Collected here are 8 crystals that contain cadmium together with their density, density of states near the Fermi level and volume per atom, as calculated in the unnamed plane-wave code with PBE. The mean atomic mass needs no calculation of the crystal, since it follows from the formula alone.

```
crystal	structure	density (g/cm³)	DOS within 0.2 eV of the Fermi level (states/eV per atom)	mean atomic mass (u)	volume per atom (Å³)
Cd4As2S	P3m1	4.94	0.1	90	30.3
CaCdGeSe3	P-6	4.71	0.4	77	27.1
Cd2Bi	P6_3/mmc	8.86	0.5	145	27.1
Cd2TeS	P4/mmm	6.40	0.2	96	24.9
MnCrCd2Pt2	R3m	9.71	0.6	120	20.6
CrCd2NiPt2	R3m	10.24	1.0	121	19.6
CdCuPb2O4	P4/mmm	7.90	0.1	82	17.2
GaCd4Ni5	P4/m	9.17	0.6	81	14.7
```

The density and the density of states near the Fermi level largely go together: a higher density usually comes with a higher density of states near the Fermi level. CdCuPb2O4 and CaCdGeSe3 provide a counterexample. The density of CdCuPb2O4 is higher (7.90 g/cm³ against 4.71 g/cm³), but the density of states near the Fermi level of CdCuPb2O4 is lower (0.1 states/eV per atom against 0.4 states/eV per atom).

Because PBE tends to give slightly larger volumes than measured, the densities it yields are usually slightly too low. Calculations like these cannot confirm that every one of these crystals is obtainable, and a number of them exist only on paper.